Here are the formation energy, volume per atom, Fermi velocity and density of states near the Fermi level I calculated for 10 crystals of space group P4/mmm, using LDA as implemented in VASP 6.6.1.

```
crystal  formation energy (eV/atom)  volume per atom (Å³)  mean Fermi velocity (×10⁵ m/s)  DOS within 0.2 eV of the Fermi level (states/eV per atom)
CoNiGe2                     −0.1291                 11.86                            3.73                                                        0.7
CoNiSn2                      0.0017                 14.76                            3.85                                                        0.6
TiIrSi2                     −0.6076                 13.32                            4.12                                                        0.5
CoNiSi2                     −0.4861                 10.46                            4.22                                                        0.5
MnRh                        −0.0173                 11.84                            4.41                                                        1.1
NiCu3                        0.0052                 10.69                            5.28                                                        0.5
VMoC2                       −0.2197                  9.38                            5.69                                                        0.5
TiNbC2                      −0.7573                 10.33                            6.19                                                        0.3
ZnSnSeS                     −0.4188                 20.58                            8.39                                                        0.2
LiZn                        −0.1532                 13.14                           10.87                                                        0.3
```

The Fermi velocity tends to move opposite to the density of states near the Fermi level, in the sense that crystals whose density of states near the Fermi level is higher mostly have a lower Fermi velocity. An example that does not follow the pattern is MnRh, whose density of states near the Fermi level of 1.1 states/eV per atom exceeds the 0.6 states/eV per atom of CoNiSn2, while the Fermi velocity of MnRh (4.41 ×10⁵ m/s) is higher than that of CoNiSn2 (3.85 ×10⁵ m/s). The 3 crystals that contain cobalt have a mean Fermi velocity of 3.93 ×10⁵ m/s, while the others average 6.42 ×10⁵ m/s.

The volumes from LDA are usually slightly smaller than measured ones, and the densities correspondingly slightly too high.